**Lattice parameter a and density of crystals of space group P-3m1 that contain nitrogen**

The following table gives calculated values of lattice parameter a and density for 13 crystals of space group P-3m1 that contain nitrogen. All values were obtained with PET-MAD-S 1.6 in UPET.

| crystal | a (Å) | density (g/cm³) |
|---|---|---|
| Li2SnN2 | 3.25 | 5.37 |
| Hf2Ti2AlN3 | 3.10 | 8.68 |
| Cd2NF | 3.37 | 7.38 |
| ZrHfN2 | 3.13 | 10.49 |
| Sc2GaN3 | 3.12 | 5.25 |
| GaIn2N3 | 3.19 | 8.20 |
| AlMoN2 | 2.82 | 6.85 |
| Li2HfN2 | 3.24 | 7.42 |
| Ca2NF | 3.44 | 3.02 |
| ZrNb2N3 | 3.22 | 7.82 |
| ZnBe2N2 | 2.95 | 4.81 |
| Zr2CN | 3.21 | 6.90 |
| AlIn2N3 | 3.14 | 7.43 |

In these data, knowledge of the lattice parameter a gives little indication of the density. The density ranges from 3.02 g/cm³ for Ca2NF to 10.49 g/cm³ for ZrHfN2.